Crystals of space group I4/mmm: mean nearest-neighbour distance and density

For 13 crystals of space group I4/mmm, mean nearest-neighbour distance and density were computed with HSE06, using the unnamed code, and are collected below. Mean atomic mass comes from the chemical formula, not from the calculations.

```
crystal     mean nearest-neighbour distance (Å)  density (g/cm³)  mean atomic mass (u)
Ag8Sn                                      2.92             9.89                   109
InAg4Sn2Sb                                 2.87             7.85                   113
InAu4Sn2Sb                                 2.84            11.34                   158
AuPt3                                      2.81            20.70                   196
Nb8Cr                                      2.75             8.57                    88
CuAg2                                      2.75             9.74                    93
InCu4Sn2Sb                                 2.70             7.56                    91
In8CoCuPd2                                 2.69             8.26                   104
MoGe2                                      2.65             9.00                    80
VAl3                                       2.64             3.81                    33
La2NiSe4                                   2.63             6.24                    93
Sr3Ru2O7                                   2.11             6.16                    48
Nb2VCN2                                    2.08             7.47                    46
```

Of all entries, Ag8Sn comes out with the largest mean nearest-neighbour distance (2.92 Å) and Nb2VCN2 with the smallest mean nearest-neighbour distance (2.08 Å). Sorting by mean atomic mass roughly sorts by mean nearest-neighbour distance as well, with a higher mean atomic mass usually meaning a larger mean nearest-neighbour distance.

Compared with Ag8Sn, AuPt3 has a higher mean atomic mass, 196 u against 109 u, and nevertheless a smaller mean nearest-neighbour distance, 2.81 Å against 2.92 Å. As the varied element moves down its group (InCu4Sn2Sb 2.70 Å, InAg4Sn2Sb 2.87 Å, InAu4Sn2Sb 2.84 Å), the mean nearest-neighbour distance changes direction along the way.